We ran PBEsol calculations in VASP on 7 crystals that contain silver, and what you see in the table are the resulting formation energy, density and mean nearest-neighbour distance. Keep in mind that the mean atomic mass comes from the formula, not from the calculations.

```
crystal    structure  formation energy (eV/atom)  mean atomic mass (u)  density (g/cm³)  mean nearest-neighbour distance (Å)
NaLiAg6I8      F-43m                     -0.5938                 105.8              5.1                               2.8078
Ag2SeBr6       Fm-3m                     -0.0797                  86.0              5.3                               2.7392
YAgO2           R-3m                     -2.3480                  57.2              5.9                               2.0904
ZrAg2WO6         R-3                     -1.9146                  58.7              8.0                               2.0267
AgAuSn3           C2                     -0.0552                 132.2              9.3                               2.7637
In2AgAuSn       Amm2                     -0.0217                 130.6             10.0                               2.9786
InCuAgAu      P4/mmm                     -0.0509                 120.8             12.2                               2.7500
```

If you sort by mean nearest-neighbour distance, you'll see that the mean atomic mass mostly goes up along with it, so a larger mean nearest-neighbour distance tends to come with a higher mean atomic mass. Against the trend, NaLiAg6I8 has a larger mean nearest-neighbour distance than AgAuSn3, 2.8078 Å against 2.7637 Å, and a mean atomic mass that is lower, 105.8 u against 132.2 u. Among these crystals, In2AgAuSn has the largest mean nearest-neighbour distance, 2.9786 Å, while ZrAg2WO6 has the smallest, 2.0267 Å. Whether all of these crystals can be made is a separate question that calculations of this kind do not answer, since some exist only on paper.